Calculated volume per atom, effective hole mass and minimum direct gap for crystals that contain bismuth

Using VASP and the r2SCAN+D3(BJ) method, we computed the volume per atom, effective hole mass and minimum direct gap for 11 crystals that contain bismuth, and the table gathers them in one place.

```
crystal,volume per atom (Å³),hole mass (mₑ),minimum direct gap (eV)
Zn3Bi2S2Cl8 (C2/m),23.634,1.56,3.192
BiSb3Te2Se4 (Cm),29.420,0.39,0.684
Bi2Sb4Te3Se6 (C2/m),29.487,0.31,0.632
Bi3SbTe4S2 (Cm),31.299,0.19,0.555
Bi2Se3 (R-3m),29.007,0.28,0.623
Bi2S2ICl (Pmn2_1),28.367,0.96,2.316
BiAsTe2Se (R3m),29.455,0.26,0.426
Bi2Se2ICl (Pmn2_1),30.763,0.82,1.978
Bi2Sb4Te8Se (Cm),32.849,0.15,0.467
Bi2Te2S (R-3m),31.789,0.20,0.583
Bi3SbTe3Se3 (Cm),31.479,0.14,0.398
```

The volume per atom ranges from 23.634 Å³ for Zn3Bi2S2Cl8 up to 32.849 Å³ for Bi2Sb4Te8Se. The volume per atom and the effective hole mass are broadly linked in an inverse way, in that crystals with a larger volume per atom mostly show a smaller effective hole mass. Compare Bi2Se2ICl and Bi2Se3: the volume per atom is larger for Bi2Se2ICl (30.763 Å³, against 29.007 Å³), while the effective hole mass is larger (0.82 mₑ, against 0.28 mₑ). The 3 crystals that contain chlorine have a mean volume per atom of 27.588 Å³, while the rest average 30.598 Å³.

A calculation of this sort does not reveal whether all of these crystals can be synthesised. Several may exist only on paper.